Results for films that contain selenium: ionisation energy and band gap

Using Quantum ESPRESSO 7.5 with PBEsol, we calculated the ionisation energy and band gap of 10 films that contain selenium. The table summarizes the values.

\begin{tabular}{lrrrr}
\hline
crystal & crystal structure & film & ionisation energy (eV) & band gap (eV) \\
\hline
MgCdSeS(11-20) & P3m1 & 6.3 Å & 6.141 & 2.40 \\
MgZn3CdSe5(11-20) & R3m & 4.1 Å & 5.950 & 2.46 \\
Zn4TeSe2S(11-20) & P3m1 & 4.0 Å & 5.937 & 2.84 \\
Cd2HgSe2S(100) & Imm2 & 6.4 Å & 5.537 & 1.13 \\
Cd2Hg2Te3Se(11-20) & P3m1 & 6.8 Å & 5.394 & 1.31 \\
MgHgTeSe(11-20) & R3m & 11.1 Å & 5.364 & 0.98 \\
Pb3SeS2(10-10) & P-3m1 & 7.3 Å & 5.125 & 0.94 \\
GeSnSeS(110) & Pmc2\_1 & 5.8 Å & 4.850 & 1.24 \\
MgPbSe2(110) & – & 9 Å, Mg at the surface & 4.835 & 1.13 \\
MgPbSeS(11-20) & R3m & 6.0 Å & 4.545 & 0.89 \\
\hline
\end{tabular}

- At the upper end of the band gap values is Zn4TeSe2S(11-20), with 2.84 eV. At the lower end is MgPbSeS(11-20), with 0.89 eV.
- In most cases, a higher ionisation energy goes together with a larger band gap.
- Comparing MgCdSeS(11-20) with Zn4TeSe2S(11-20) shows an exception. The ionisation energy of MgCdSeS(11-20) is higher (6.141 eV against 5.937 eV), while its band gap is smaller (2.40 eV against 2.84 eV).